Table of volume per atom and density for crystals of space group I-4m2

The values in the table are computed ones: the volume per atom and density of 18 crystals of space group I-4m2, from PET-OMat-S runs in UPET. The mean atomic mass is not a calculated property here. It is taken straight from the composition given by the formula.

```
crystal      mean atomic mass (u)  volume per atom (Å³)  density (g/cm³)
CaCoNiP2                       44                14.212            5.133
NbVBi2O8                       57                15.521            6.150
AlSb2P3                        61                25.981            3.871
Ga3SbAs2                       80                25.835            5.150
Al2In3As5                      77                27.030            4.749
YNbSi2O8                       30                11.397            4.443
Ga3Sb2N                        78                22.749            5.678
YScAl2Ga4N8                    36                12.621            4.759
InP                            73                26.456            4.575
Al3P2N                         26                16.771            2.589
SrScSi4                        41                20.204            3.355
Hg3TeS2                       132                30.126            7.290
In3P2N                         70                22.534            5.163
SrMnAuAs2                      98                22.220            7.314
Ga3P2N                         48                17.476            4.515
BaFeHgAs2                     109                24.641            7.327
Al5As3P2                       42                22.427            3.122
Ga3Sb2As                       88                27.892            5.235
```

Sorted from the highest density to the lowest density, the list starts with BaFeHgAs2 at 7.327 g/cm³ and ends with Al3P2N at 2.589 g/cm³. Most crystals with a higher mean atomic mass also show a higher density, but this holds as a tendency rather than a rule. An example that breaks the trend is AlSb2P3, which has a higher mean atomic mass than YScAl2Ga4N8 (61 u and 36 u) but a density that is lower (3.871 g/cm³ and 4.759 g/cm³). The atoms of AlSb2P3 occupy 25.981 Å³ each on average, against 12.621 Å³ for YScAl2Ga4N8. That extra room is enough to make AlSb2P3 less dense, despite its heavier atoms.